**The density, bulk modulus and Young's modulus of crystals that contain antimony as calculated**

This table holds calculated density, bulk modulus and Young's modulus for 17 crystals that contain antimony. I ran the calculations in UPET at the PET-OMat-S level. The column with the mean atomic mass is taken from the formula, not from the calculations.

```
crystal,structure,density (g/cm³),bulk modulus (GPa),Young's modulus (GPa),mean atomic mass (u)
CdFeCoSb2P6O24,R3,3.77,69,109.55,29.73
Al5GaSb2As3P,Pm,3.87,60,87.94,58.66
Al3GaSbAs3,R3m,4.10,59,90.12,62.15
BaCaMg4Sb4,P2/m,4.07,37,57.30,76.17
Al2InSb2As,Imm2,4.53,49,68.24,81.20
Li2Ag2Sn2SbAs3,Fmm2,5.43,44,45.47,81.36
BaTi2Sb2S,P4/mmm,5.68,58,71.20,84.77
Ga2In2SbAs3,Pm,5.27,49,69.55,89.45
AlIn7Sb2As6,Pm,5.19,46,61.42,95.24
AlGa3InSb5,Pm,5.08,41,61.79,95.98
Ga4In4Sb5As3,Pmm2,5.32,44,60.92,98.23
LiLa2NiSb4,P-4m2,6.90,61,75.40,103.81
Zr2Co2BiSb,R3m,8.95,117,184.90,105.18
SrHfSb2Te2,P4mm,7.28,45,57.27,127.47
BiSbTe2Se,Cm,6.39,8,14.67,132.98
GaPt2Sb,Pmn2_1,13.10,126,106.94,145.41
La4Bi3Sb,Pm-3m,7.42,47,60.17,163.04
```

In this table the highest bulk modulus belongs to GaPt2Sb, with 126 GPa, and the lowest bulk modulus to BiSbTe2Se, with 8 GPa. I find that a higher Young's modulus usually goes with a higher bulk modulus here. The tendency does not hold for AlGa3InSb5 and SrHfSb2Te2. The Young's modulus of AlGa3InSb5 is higher (61.79 GPa against 57.27 GPa), but its bulk modulus (41 GPa) is lower than that of SrHfSb2Te2 (45 GPa).